# The distance to the site's neighbours and maximum gap near the Fermi level of point defects in crystals that contain phosphorus

For 15 point defects in crystals that contain phosphorus, the distance to the site's neighbours and maximum gap near the Fermi level were computed with LDA in CP2K 2026.2, and the results appear in the table.

| crystal | crystal structure | defect | mean distance to neighbours (Å) | max. gap near the Fermi level (eV) |
|---|---|---|---|---|
| AlGaAsP | Pmm2 | 25% Zn | 2.361 | 0.91 |
| ZrPCl | P3m1 | S-doped, +0.8% biaxial strain in the (0001) plane, cell of 27 atoms | 2.558 | 1.33 |
| Al2PBrCl2 | P2/m | Zr-doped, cell of 24 atoms | 2.519 | 1.27 |
| AlGa3P4 | P3m1 | 8.33% Si | 2.272 | 0.95 |
| GaAlP2 | Pm | 25% Zn | 2.331 | 1.20 |
| AlGaIn3P5 | Imm2 | 20% Se | 2.630 | 0.39 |
| Al2PN | P3m1 | Ga-doped, cell of 36 atoms | 2.120 | 0.23 |
| B6P5N | Cm | 6.67% S | 1.960 | 1.07 |
| AlBPN | P-6m2 | 12.5% Ti, +1.5% biaxial strain in the (0001) plane | 1.893 | 0.52 |
| B5As2P3 | Imm2 | 6.67% S | 1.981 | 0.93 |
| Al2GaBP4 | Pmm2 | Si-doped, cell of 32 atoms | 2.319 | 0.64 |
| AlIn3As2P2 | Pmm2 | 16.7% Hg | 2.548 | 0.29 |
| CdGeP2 | I-42d | 12.5% In | 2.538 | 0.75 |
| CdSnP2 | I-42d | Ga-doped, cell of 32 atoms | 2.379 | 0.34 |
| Al2BAsP2 | I-4m2 | Ge-doped, cell of 30 atoms | 2.465 | 0.58 |

Among these crystals, S-doped ZrPCl had the largest maximum gap near the Fermi level, at 1.33 eV, and Ga-doped Al2PN the smallest, at 0.23 eV. The maximum gaps near the Fermi level did not follow the distances to the site's neighbours in any evident way.